# Change in volume per atom, distance to the site's neighbours and substitution energy of cadmium-doped crystals

Here are the change in volume per atom, distance to the site's neighbours and substitution energy of 11 cadmium-doped crystals, as obtained from SevenNet-0 calculations with SevenNet 0.13.0.

| crystal | crystal structure | defect | change in volume (%) | mean distance to neighbours (Å) | substitution energy (eV) |
|---|---|---|---|---|---|
| Ga3InAs4 | P-43m | Cd-doped, cell of 32 atoms | 1.50 | 2.648 | 0.5 |
| Al3Pt2 | P-3m1 | Cd-doped, cell of 30 atoms | 2.12 | 2.773 | 1.4 |
| AlGaIn2As4 | R3m | Cd-doped, cell of 32 atoms | 1.23 | 2.647 | 0.4 |
| InGaZnO4 | R3m | Cd-doped, cell of 28 atoms | 3.31 | 2.185 | 3.2 |
| Li3Al2 | R-3m | Cd-doped, +1% biaxial strain in the (0001) plane, cell of 35 atoms | 0.20 | 2.985 | 0.0 |
| AlGa3O6 | R3 | Cd-doped, cell of 40 atoms | 2.72 | 2.261 | 3.6 |
| Al10WMo | P312 | Cd-doped, cell of 36 atoms | 1.22 | 2.875 | 1.1 |
| LiGaTe2 | I-42d | Cd-doped, cell of 40 atoms | 0.70 | 2.844 | 0.2 |
| AlIn2Sb2As | P3m1 | Cd-doped, cell of 24 atoms | 1.26 | 2.780 | 0.0 |
| Si3N4 | P31c | Cd-doped, cell of 28 atoms | 5.23 | 2.132 | 7.8 |
| LiAgCl2 | C2/m | Cd-doped, cell of 32 atoms | 1.30 | 2.660 | 1.8 |

Cd-doped Si3N4 sits at the low end with a distance to the site's neighbours of 2.132 Å, and Cd-doped Li3Al2 at the high end with 2.985 Å. The distance to the site's neighbours and the change in volume per atom tend to move in opposite directions in this table. The trend breaks for Cd-doped Al3Pt2 and Cd-doped AlGaIn2As4. Although Cd-doped Al3Pt2 has the larger distance to the site's neighbours of the two (2.773 Å and 2.647 Å), its change in volume per atom is larger, at 2.12 % against 1.23 %. Averaged over the 3 entries that contain lithium, the distance to the site's neighbours is 2.830 Å. The remaining crystals average 2.538 Å. The defect energies are for neutral defects, with atoms exchanged against the pure elements.